**Computed change in volume per atom and distance to the site's neighbours of point defects in crystals that contain aluminium**

For 13 point defects in crystals that contain aluminium, the table gives the change in volume per atom and distance to the site's neighbours calculated with PBEsol in GPAW.

| crystal | crystal structure | defect | change in volume (%) | mean distance to neighbours (Å) |
|---|---|---|---|---|
| LiAl | Fd-3m | 12.5% Zn | −2.35 | 2.66 |
| YAl3 | Cu3Au type | Pb-doped, cell of 32 atoms | 1.77 | 3.08 |
| AlGa2In3As6 | P3m1 | Te-doped, cell of 36 atoms | 2.12 | 2.79 |
| AlGa4As5 | Imm2 | Ge-doped, cell of 30 atoms | 1.13 | 2.50 |
| SrAl4 | I4/mmm | 5% Ge | −0.29 | 2.63 |
| AlBP2 | R3m | Hg-doped, cell of 28 atoms | 3.80 | 2.50 |
| Al4GaAs5 | Imm2 | Si-doped, cell of 30 atoms | 0.06 | 2.42 |
| Al2AsP | R3m | Ge-doped, −1.2% biaxial strain in the (0001) plane, cell of 28 atoms | 0.40 | 2.44 |
| NbAl5 | R-3c | Zn-doped, cell of 36 atoms | −0.06 | 2.82 |
| HfAlTlBi2 | P-4m2 | Ge-doped, cell of 25 atoms | −2.03 | 2.73 |
| TiAl | P4/mmm | W-doped, cell of 32 atoms | −0.51 | 2.79 |
| AlGa3Sb2As2 | P-4m2 | 16.7% Zn | −0.75 | 2.46 |
| Al4In2As3P3 | Cm | 16.7% Si | 0.70 | 2.52 |

- With 3.08 Å, Pb-doped YAl3 has the largest distance to the site's neighbours listed, while Si-doped Al4GaAs5 has the smallest at 2.42 Å.
- There is no clear link between change in volume per atom and distance to the site's neighbours among these crystals.
- Averaged over the 6 crystals that contain arsenic, the distance to the site's neighbours is 2.52 Å. For the rest it is 2.74 Å.